## Computed band gaps for crystals of space group P3m1

The band gaps shown here for 10 crystals of space group P3m1 come from WC calculations run in FLEUR MaX-R8.1. These calculations start from structures that were relaxed with PBEsol beforehand. Unlike the other columns, the mean atomic mass is simply worked out from each formula.

| crystal | mean atomic mass (u) | band gap (eV) |
|---|---|---|
| Cd2PbTe3 | 135.80 | 0.9 |
| HgZnTe2 | 130.29 | 0.0 |
| In3SbAs2 | 102.68 | 0.0 |
| WMoN2 | 76.95 | 0.0 |
| Nb3Al2WC2 | 67.57 | 0.0 |
| Ca2SbCl | 59.34 | 1.4 |
| ScInN2 | 46.95 | 1.4 |
| ScGaN2 | 35.67 | 2.1 |
| AlGa2N3 | 34.74 | 2.3 |
| ScAlN2 | 24.99 | 3.2 |

The series ScAlN2 3.2 eV, ScGaN2 2.1 eV, ScInN2 1.4 eV swaps one element for the next one down its group, and each time the band gap goes down. Crystals with a higher mean atomic mass tend to have a smaller band gap. Cd2PbTe3 and WMoN2 go against the trend. With 135.80 u against 76.95 u, Cd2PbTe3 has the higher mean atomic mass, yet its band gap of 0.9 eV is larger than the 0.0 eV of WMoN2. On average, the band gap is 2.2 eV for the 3 crystals that contain scandium and 0.7 eV for the rest.

Keep in mind that WC usually gives band gaps below the measured ones.